The following values of density of states near the Fermi level and surface energy were obtained from r2SCAN calculations in the unnamed code for 19 films with (010) faces.

| crystal | crystal structure | film | DOS within 0.2 eV of the Fermi level (states/eV per atom) | surface energy (J/m²) |
|---|---|---|---|---|
| BaN2(010) | C2/c | 8.7 Å | 0.54 | 0.7 |
| MgSi(010) | P-1 | 17.3 Å | 0.25 | 0.8 |
| Ni3Te2(010) | P2_1/m | 11.5 Å | 0.82 | 0.8 |
| In2Ni3Bi2(010) | C2/m | 10.4 Å | 0.51 | 0.9 |
| TiWO4(010) | Cmmm | 13.7 Å | 0.66 | 0.9 |
| Ti2CrN3(010) | Immm | 8.3 Å | 0.27 | 1.3 |
| Pd3P(010) | Pnma | 3.7 Å | 0.74 | 1.4 |
| Pd5PtSi3(010) | Amm2 | 22.2 Å | 0.20 | 1.5 |
| NiPdSiGe(010) | Pmc2_1 | 11.9 Å | 0.43 | 1.7 |
| Ti2SiGe(010) | C2/m | 5.4 Å | 0.82 | 1.7 |
| TaAsP(010) | C2/m | 5.0 Å | 0.62 | 2.0 |
| Ti2SiC(010) | Pmc2_1 | 14.1 Å | 0.47 | 2.3 |
| TaWMo2(010) | Cmm2 | 11.4 Å | 0.66 | 3.0 |
| LuRuB4(010) | Pbam | 11.4 Å | 0.23 | 3.1 |
| TaV2MoC4(010) | C2/m | 4.5 Å | 0.65 | 3.2 |
| W2C(010) | Pbcn | 12.1 Å | 0.50 | 3.2 |
| ScNb2VB4(010) | Amm2 | 8.3 Å | 0.63 | 3.3 |
| Ta3WMo2(010) | Amm2 | 8.0 Å | 0.94 | 3.5 |
| TiNbB2(010) | Amm2 | 9.8 Å | 0.58 | 3.7 |

In this set of crystals, the surface energy does not follow the density of states near the Fermi level in any recognizable way. The density of states near the Fermi level is highest for Ta3WMo2(010), at 0.94 states/eV per atom, and lowest for Pd5PtSi3(010), at 0.20 states/eV per atom. For TaAsP(010) and ScNb2VB4(010), the density of states near the Fermi level is nearly equal (0.62 states/eV per atom and 0.63 states/eV per atom), while the surface energy differs markedly (2.0 J/m² and 3.3 J/m²).